For 7 crystals that contain iodine I calculated the minimum direct gaps with LDA in GPAW. The results are in the table that follows. All structures used here had already been relaxed with PBEsol. The mean atomic mass in the table is not a calculated result. It follows directly from the chemical formula.

| crystal | structure | minimum direct gap (eV) | mean atomic mass (u) |
|---|---|---|---|
| Cs2Pb2I3Br3 | Pmm2 | 1.28 | 130.1 |
| BaSrPI | R3m | 1.27 | 95.7 |
| Ag2ICl | P3m1 | 0.69 | 94.5 |
| Cu4I3Cl | Cm | 0.71 | 83.8 |
| NaI | CsCl type | 2.78 | 74.9 |
| Mg2AsI | P3m1 | 0.56 | 62.6 |
| NaIO2F2 | Cmcm | 4.19 | 36.6 |

The minimum direct gap ranges from 0.56 eV for Mg2AsI to 4.19 eV for NaIO2F2. Knowing the minimum direct gap of a crystal in this set tells me little about its mean atomic mass.